For 10 crystals that contain lutetium I calculated the band gap and mean nearest-neighbour distance with PBE, using VASP 6.6.1, and collected the results in the table below.

| crystal | band gap (eV) | mean nearest-neighbour distance (Å) |
|---|---|---|
| LuYSc2O6 (I-42m) | 3.1 | 2.105 |
| LuVO4 (I4_1/a) | 2.5 | 1.834 |
| LaLu2BiO6 (P-3m1) | 1.3 | 2.224 |
| LuAlCdC2 (P-4m2) | 0.6 | 2.332 |
| LuGa3Te4 (I422) | 0.0 | 2.931 |
| Li2LuIn (Heusler) | 0.0 | 2.933 |
| Ce2LuYO6 (Pm) | 0.0 | 2.282 |
| LuS (zinc blende) | 0.0 | 2.583 |
| LuScS2 (P4/mmm) | 0.0 | 2.658 |
| LuYRu6C4 (P6/mmm) | 0.0 | 2.269 |

There is a general tendency for the mean nearest-neighbour distance to be smaller when the band gap is larger, but it is a tendency, not a strict rule. LuAlCdC2 and LuYRu6C4 go against the trend. The band gap is larger for LuAlCdC2 (0.6 eV versus 0.0 eV), but the mean nearest-neighbour distance of LuAlCdC2 (2.332 Å) is larger than that of LuYRu6C4 (2.269 Å).

These numbers do not show which of the crystals can be made. Some of them have so far only been described on paper.